### The shear modulus, volume per atom and transverse speed of sound of crystals that contain gallium

The following table holds results for 11 crystals that contain gallium, namely their shear modulus, volume per atom and transverse speed of sound. These were computed with PET-MAD-S 1.6 in UPET 0.3.1.

```
crystal           structure  shear modulus (GPa)  volume per atom (Å³)  transverse speed of sound (km/s)
GaAgSe2               I-42d                17.23                 24.87                             1.754
GaBi            zinc blende                23.97                 32.11                             1.824
AlGa4In2AuSb8            Cm                21.25                 30.48                             1.912
Mg4Ga2Ag2Se3S5           P1                18.45                 23.45                             2.215
Ga2In2SbN3               Pm                42.90                 16.43                             2.524
HfZn3AlGa2               P1                47.93                 17.82                             2.579
Al2GaSb2As             Imm2                31.39                 27.09                             2.636
AlGa4InAs6             C222                37.29                 23.71                             2.710
ScGaIn4N6                Cm                58.87                 14.64                             3.076
AlGa2As2P                P1                42.50                 21.99                             3.119
GaIn4BN6                 Cm                83.55                 12.64                             3.498
```

The two ends of the shear modulus column are GaIn4BN6, whose value of 83.55 GPa is the highest, and GaAgSe2, whose value of 17.23 GPa is the lowest. In this table, a larger volume per atom mostly goes along with a lower shear modulus. One exception is GaBi compared with GaAgSe2: its volume per atom is larger, 32.11 Å³ against 24.87 Å³, but its shear modulus of 23.97 GPa is higher than the 17.23 GPa of GaAgSe2. Among the crystals, 3 contain nitrogen. Their mean shear modulus is 61.77 GPa, compared with 30.00 GPa for the remaining ones.